### Calculated volume per atom and formation energy for crystals that contain boron

The following 13 crystals that contain boron were calculated with PBEsol in VASP. The table gives their volume per atom and formation energy. Unlike the other columns, the mean atomic mass follows from the formula alone.

| crystal | structure | volume per atom (Å³) | formation energy (eV/atom) | mean atomic mass (u) |
|---|---|---|---|---|
| AlCu2BC2 | P-6m2 | 9.91 | 0.80 | 31.48 |
| Al4GaB3Sb8 | Cm | 24.72 | 0.23 | 74.01 |
| In2BSb2As | I-4m2 | 26.43 | 0.22 | 93.15 |
| ScBSb2 | P3m1 | 22.49 | 0.18 | 74.82 |
| Al2GaIn4B3Sb10 | C2 | 27.20 | 0.18 | 91.65 |
| AlIn2B2P5 | R3m | 18.56 | 0.02 | 43.31 |
| TbCoAgB2 | I-4m2 | 12.22 | -0.12 | 69.47 |
| YRuB | P-62m | 14.51 | -0.26 | 66.93 |
| B4P3N | Cm | 10.11 | -0.31 | 18.77 |
| B7SbN6 | I-4m2 | 7.49 | -0.80 | 20.11 |
| GaB3N4 | P-43m | 7.13 | -0.87 | 19.77 |
| Li4BN2Cl | P4/mmm | 17.12 | -0.90 | 12.75 |
| LaScB2O6 | R-3 | 11.68 | -3.13 | 30.15 |

Crystals with a higher mean atomic mass tend to have a larger volume per atom as well, though not without exception. The tendency does not hold for AlCu2BC2 and Li4BN2Cl. Although AlCu2BC2 has a higher mean atomic mass (31.48 u against 12.75 u), its volume per atom is smaller (9.91 Å³ against 17.12 Å³).